Table of elastic constant C44, maximum zone-centre phonon frequency without LO shift and shear modulus for 11 crystals of space group R-3m. The calculations were done in MACE 0.3.16 with MACE-MPA-0.

| crystal | C44 (GPa) | max. phonon at Γ, no LO shift (cm⁻¹) | shear modulus (GPa) |
|---|---|---|---|
| ZrVN2 | 107.7 | 452.83 | 99 |
| LuSiO | 85.1 | 458.38 | 80 |
| Co3Pd | 85.0 | 235.05 | 95 |
| Co2NiPd | 62.9 | 241.71 | 77 |
| CoNiCu2 | 59.6 | 252.25 | 74 |
| Ca8ZnCdO10 | 55.7 | 516.76 | 55 |
| Ge2SeS | 52.4 | 194.96 | 33 |
| RbBiO2 | 29.2 | 357.61 | 34 |
| Al4Ge | 17.1 | 354.38 | 12 |
| LaSm | 17.1 | 68.40 | 19 |
| Al2NiB6 | 13.1 | 671.95 | 51 |

Elastic constant C44 and shear modulus tend to go up together here: where the elastic constant C44 is higher, the shear modulus is mostly higher as well. Not every pair follows it. For Ge2SeS the elastic constant C44 is 52.4 GPa and for Al2NiB6 it is 13.1 GPa, but the shear modulus of Ge2SeS (33 GPa) is lower than that of Al2NiB6 (51 GPa). Of all crystals in the table, ZrVN2 has the highest shear modulus (99 GPa) and Al4Ge the lowest shear modulus (12 GPa). If we group the 3 crystals that contain cobalt on their own, their shear modulus averages 82 GPa. The others average 48 GPa.